### Worked example: gap between filled and empty levels and substitution energy of zirconium-doped crystals that contain oxygen

We look at 8 zirconium-doped crystals that contain oxygen. The table gives their gap between filled and empty levels and substitution energy. The values were calculated in VASP 6.6.1 with PBEsol.

| crystal | crystal structure | defect | gap between filled and empty levels (eV) | substitution energy (eV) |
|---|---|---|---|---|
| Ti4Bi2O11 | C2/m | Zr-doped, cell of 34 atoms | 2.18 | −0.6 |
| LaYTa2O8 | C2 | Zr-doped, cell of 24 atoms | 0.00 | 1.2 |
| Ta2O5 | Pbam | Zr-doped, cell of 28 atoms | 0.00 | 0.9 |
| La2O3 | P-3m1 | Zr-doped, cell of 30 atoms | 0.00 | 1.9 |
| BaSr2Ti3O9 | P-3m1 | Zr-doped, cell of 30 atoms | 1.92 | −0.4 |
| LiTaO3 | R3c | Zr-doped, cell of 40 atoms | 0.00 | 1.6 |
| HfO2 | P4_2/nmc | Zr-doped, cell of 24 atoms | 4.45 | 0.3 |
| TiSiO4 | C2 | Zr-doped, cell of 36 atoms | 3.79 | −0.4 |

There is a trend. A higher substitution energy tends to go with a smaller gap between filled and empty levels. The trend has exceptions. One is Zr-doped HfO2. Its substitution energy is 0.3 eV, above the −0.6 eV of Zr-doped Ti4Bi2O11. But its gap between filled and empty levels, 4.45 eV, is larger than the 2.18 eV of Zr-doped Ti4Bi2O11. The mean gap between filled and empty levels is 0.00 eV for the 3 crystals that contain tantalum. For the others it is 2.47 eV. The defect energies are for neutral defects. Atoms that are added or removed are exchanged with the pure elements.